Minimum direct gap and volume per atom of crystals that contain tin

This memo covers 11 crystals that contain tin. For each one the table gives the minimum direct gap and volume per atom, calculated with rSCAN in GPAW.

```
crystal           structure  minimum direct gap (eV)  volume per atom (Å³)
MgSnPbTe3              P3m1                    0.825                31.316
MgSnPbS3               P3m1                    0.782                22.969
Si5Sn                  P3m1                    0.682                22.322
SnC                  P6_3mc                    1.156                15.937
SnC                wurtzite                    1.252                15.926
BaSnO3     cubic perovskite                    2.100                14.052
SiSnC2                 P3m1                    2.354                13.093
SnO2               fluorite                    2.396                10.748
GeSnO4                 Cmmm                    1.862                10.603
Mg4SiSnO8             F-43m                    4.039                10.361
SnSiO4                 Cmmm                    3.122                 9.827
```

No crystal in the table exceeds Mg4SiSnO8 in minimum direct gap (4.039 eV), and none falls below Si5Sn (0.682 eV). Volume per atom and minimum direct gap broadly move in opposite directions. Most crystals with a larger volume per atom have a smaller minimum direct gap. Not every crystal fits. Compared with Si5Sn, MgSnPbTe3 has a larger volume per atom (31.316 Å³ versus 22.322 Å³) but a larger minimum direct gap (0.825 eV versus 0.682 eV). The same happens with SiSnC2 and GeSnO4. Although SiSnC2 has the larger volume per atom (13.093 Å³ versus 10.603 Å³), its minimum direct gap is larger: 2.354 eV against 1.862 eV for GeSnO4. Mean minimum direct gap: 2.704 eV for the 5 crystals that contain oxygen, 1.175 eV for the others.